Here is a table of 11 crystals of space group P3m1 that contain carbon with their density and lattice parameter a, all calculated with vdW-DF-cx in SIESTA 5.4.2.

| crystal | density (g/cm³) | a (Å) |
|---|---|---|
| SiC | 3.11 | 2.74 |
| Ti3Al2W3C4 | 9.06 | 3.00 |
| TiNbC | 6.36 | 3.06 |
| NbSi3Ge2C2 | 4.88 | 3.07 |
| HfTiCN | 9.56 | 3.09 |
| HfSi3Ge2C2 | 5.90 | 3.10 |
| Hf3Al2W3C4 | 12.28 | 3.12 |
| Si3Ge2PbC2 | 5.76 | 3.12 |
| Zr3Al2W3C4 | 9.39 | 3.14 |
| Si3SnC4 | 4.36 | 3.23 |
| Si4GeC | 3.09 | 3.65 |

Comparing the lattice parameter a with the density across the table, no obvious trend shows up. NbSi3Ge2C2 and HfTiCN have nearly the same lattice parameter a (3.07 Å and 3.09 Å), but their densities differ clearly, at 4.88 g/cm³ and 9.56 g/cm³.